The lattice parameter a and elastic constant C12 of crystals of the CsCl type

We calculated the lattice parameter a and elastic constant C12 of 11 crystals of the CsCl type. The calculations used PBE and were run in VASP.

| crystal | a (Å) | C12 (GPa) |
|---|---|---|
| BaZn | 4.10 | 10.8 |
| RbCl | 4.00 | 5.3 |
| InPb | 3.91 | 38.4 |
| CeMg | 3.85 | 30.5 |
| AgSn | 3.57 | 63.8 |
| AgHg | 3.45 | 61.8 |
| CdAu | 3.39 | 91.1 |
| TiPd | 3.17 | 168.2 |
| RhGe | 3.08 | 189.3 |
| FeRu | 2.95 | 185.7 |
| GaCo | 2.88 | 155.9 |

Crystals with a higher elastic constant C12 mostly have a smaller lattice parameter a. RhGe and GaCo go against this. RhGe has a higher elastic constant C12 (189.3 GPa against 155.9 GPa), yet its lattice parameter a is larger (3.08 Å against 2.88 Å). Of all crystals in the table, RhGe has the highest elastic constant C12 and RbCl the lowest.